Calculated outward shift of the neighbours, maximum gap near the Fermi level and maximum shift of a host atom of point defects in crystals that contain selenium

The table lists the outward shift of the neighbours, maximum gap near the Fermi level and maximum shift of a host atom of 10 point defects in crystals that contain selenium, calculated with PBE+D3(BJ) in VASP 6.6.1.

| crystal | crystal structure | defect | mean outward shift of neighbours (Å) | max. gap near the Fermi level (eV) | max. shift of a host atom (Å) |
|---|---|---|---|---|---|
| W4SeS7 | Pm | Se-on-S antisite (site 5 of 7), cell of 24 atoms | 0.0 | 0.84 | 0.022 |
| ScSb3Te4Se2 | R3m | Te-on-Sb antisite (site 2 of 3), cell of 30 atoms | 0.0 | 0.33 | 0.036 |
| PtSnSe2S2 | P2/m | S-on-Se antisite, cell of 24 atoms | 0.0 | 0.39 | 0.038 |
| Mo2SeS3 | P-3m1 | S-on-Se antisite, cell of 36 atoms | 0.0 | 0.60 | 0.034 |
| SnSeS | P3m1 | S-on-Sn antisite, +0.8% biaxial strain in the (0001) plane, cell of 27 atoms | 0.0 | 0.80 | 0.176 |
| ZrSe2 | CdI2 type | Se-on-Zr antisite, +0.75% biaxial strain in the (0001) plane, cell of 27 atoms | 0.0 | 0.25 | 0.057 |
| WMo3Te2Se6 | P3m1 | Te vacancy (site 2 of 2), cell of 35 atoms | −0.1 | 0.26 | 0.063 |
| InSe | R3m | In-on-Se antisite (site 2 of 2), cell of 28 atoms | −0.2 | 0.27 | 0.233 |
| Ga2In2Se3S | R3m | Se vacancy (site 3 of 3), cell of 31 atoms | −0.3 | 0.47 | 0.274 |
| Al2TeSe | R3m | Te vacancy, cell of 27 atoms | −0.4 | 0.77 | 0.525 |

Within this set, knowing the maximum gap near the Fermi level of a crystal says little about its maximum shift of a host atom. Among these crystals, the maximum gap near the Fermi level is largest for the Se-on-S antisite in W4SeS7, at 0.84 eV, and smallest for the Se-on-Zr antisite in ZrSe2, at 0.25 eV. The mean maximum gap near the Fermi level is 0.62 eV for the 5 crystals that contain sulfur and 0.38 eV for all others.